Mean nearest-neighbour distance and formation energy of crystals of space group R-3c

The table lists the mean nearest-neighbour distance and formation energy of 9 crystals of space group R-3c, calculated with PBEsol in VASP.

| crystal | mean nearest-neighbour distance (Å) | formation energy (eV/atom) |
|---|---|---|
| Al5Ni | 2.6941 | −0.092 |
| Al5Rh | 2.7025 | −0.285 |
| AlInS3 | 2.4087 | −0.730 |
| Zn3AuSbO6 | 1.9654 | −1.021 |
| Ti3N2 | 2.0542 | −1.662 |
| Ti3O2 | 2.0572 | −2.244 |
| ScCoO3 | 1.9107 | −2.262 |
| LaCoO3 | 2.0099 | −2.368 |
| YCoO3 | 1.9591 | −2.383 |

The lowest formation energy in the table is that of YCoO3 (−2.383 eV/atom), and the highest formation energy is that of Al5Ni (−0.092 eV/atom). The data show a tendency for the formation energy to be higher in crystals whose mean nearest-neighbour distance is larger. Ti3O2 and Zn3AuSbO6 run counter to this trend. The mean nearest-neighbour distance is 2.0572 Å for Ti3O2 and 1.9654 Å for Zn3AuSbO6, whereas the formation energy is −2.244 eV/atom and −1.021 eV/atom, so that the formation energy of Ti3O2 is lower despite its larger mean nearest-neighbour distance. The formation energy does not change monotonically along ScCoO3 −2.262 eV/atom, YCoO3 −2.383 eV/atom, LaCoO3 −2.368 eV/atom, although only one element is replaced by the next one down its group. Although the mean nearest-neighbour distance of Zn3AuSbO6 (1.9654 Å) is close to that of YCoO3 (1.9591 Å), the formation energy is −1.021 eV/atom for Zn3AuSbO6 and −2.383 eV/atom for YCoO3. The mean formation energy is −0.369 eV/atom among the 3 crystals that contain aluminium and −1.990 eV/atom among the remainder.